We calculated the surface energy, work function, mean nearest-neighbour distance and density of states near the Fermi level of 10 films with (001) faces with r2SCAN+rVV10 in the unnamed plane-wave code. The results are collected in the table below.

```
crystal,crystal structure,film,surface energy (J/m²),work function (eV),mean nearest-neighbour distance (Å),DOS within 0.2 eV of the Fermi level (states/eV per atom)
ThSb(001),rock salt,18.9 Å,0.819,3.5,3.13,0.7
Sr2FeO3(001),Immm,12.4 Å,0.873,1.4,2.16,0.2
NiSn(001),Pnma,8.7 Å,1.423,4.4,2.52,0.6
Ga4Ni3(001),C2/m,4.6 Å,1.489,4.5,2.37,0.5
NiPdSiGe(001),P2_1/m,18.0 Å,1.619,4.7,2.34,0.3
Cu(001),fcc,14.3 Å,2.057,4.6,2.50,0.3
NiSi(001),Pnma,11.0 Å,2.319,4.5,2.26,0.3
ZrAg(001),P4/nmm,19.6 Å,2.691,4.1,2.88,0.9
ZrRuP(001),Pnma,14.6 Å,2.736,3.5,2.49,0.7
Hf2Cd(001),I4/mmm,6.9 Å,3.006,4.3,3.07,1.9
```

Crystals with a larger mean nearest-neighbour distance mostly have a higher density of states near the Fermi level as well. This is a tendency, not a strict rule. Compare Cu(001) and Ga4Ni3(001). Cu(001) has the larger mean nearest-neighbour distance, 2.50 Å against 2.37 Å. Its density of states near the Fermi level, however, is lower: 0.3 states/eV per atom against 0.5 states/eV per atom. The highest density of states near the Fermi level in the table belongs to Hf2Cd(001) (1.9 states/eV per atom), and the lowest to Sr2FeO3(001) (0.2 states/eV per atom).